Here are 11 silicon vacancies in crystals that contain silicon, each with its defect formation energy, density of states near the Fermi level, maximum shift of a host atom and outward shift of the neighbours as calculated using r2SCAN in the unnamed code.

```
crystal     crystal structure                                                      defect  defect formation energy (eV)  DOS within 0.4 eV of the Fermi level (states/eV per atom)  max. shift of a host atom (Å)  mean outward shift of neighbours (Å)
TiSi                     Cmmm                                Si vacancy, cell of 31 atoms                         0.879                                                        0.6                          0.053                                   0.0
ZrTi3Si4               Cmc2_1                  Si vacancy (site 2 of 3), cell of 31 atoms                         2.798                                                        0.5                          0.080                                   0.0
VSi2                   P6_422                                Si vacancy, cell of 26 atoms                         2.310                                                        0.5                          0.153                                   0.0
HfTiSi4                  F222                 Si vacancy (10-fold site), cell of 35 atoms                         2.289                                                        0.4                          0.071                                   0.0
Ni2Si            antifluorite                                Si vacancy, cell of 23 atoms                         1.669                                                        0.4                          0.062                                  -0.1
Nb3WSi8                  Immm                  Si vacancy (site 3 of 3), cell of 35 atoms                         3.011                                                        0.3                          0.088                                   0.0
W2MoSi6                  C2/m   Si vacancy (next to 2 Mo, 5 Si and 3 W), cell of 26 atoms                         2.861                                                        0.3                          0.105                                   0.0
TaW2Si6                  C2/m         Si vacancy (next to 5 Si and 5 W), cell of 26 atoms                         2.797                                                        0.3                          0.119                                   0.0
Ta2W2Si7Ge                 Cm                  Si vacancy (site 4 of 7), cell of 35 atoms                         2.494                                                        0.3                          0.179                                   0.0
NiPtSi2                Pmc2_1  Si vacancy (next to 4 Ni, 2 Pt and 2 Si), cell of 31 atoms                         1.224                                                        0.2                          0.132                                   0.0
HfSi2                    Cmcm        Si vacancy (next to 6 Hf and 2 Si), cell of 29 atoms                        -0.213                                                        0.2                          0.307                                  -0.1
```

The Si vacancy in HfSi2 has the largest maximum shift of a host atom in the table, 0.307 Å, and the Si vacancy in TiSi the smallest maximum shift of a host atom, 0.053 Å. Where the density of states near the Fermi level is higher, the maximum shift of a host atom is usually smaller. The trend is not without exceptions. The density of states near the Fermi level of the Si vacancy in VSi2 is higher than that of the Si vacancy in Nb3WSi8, 0.5 states/eV per atom compared with 0.3 states/eV per atom, but the maximum shift of a host atom of the Si vacancy in VSi2 is larger: 0.153 Å against 0.088 Å.

Each defect carries no charge, and its energy assumes that atoms are exchanged with the pure elements.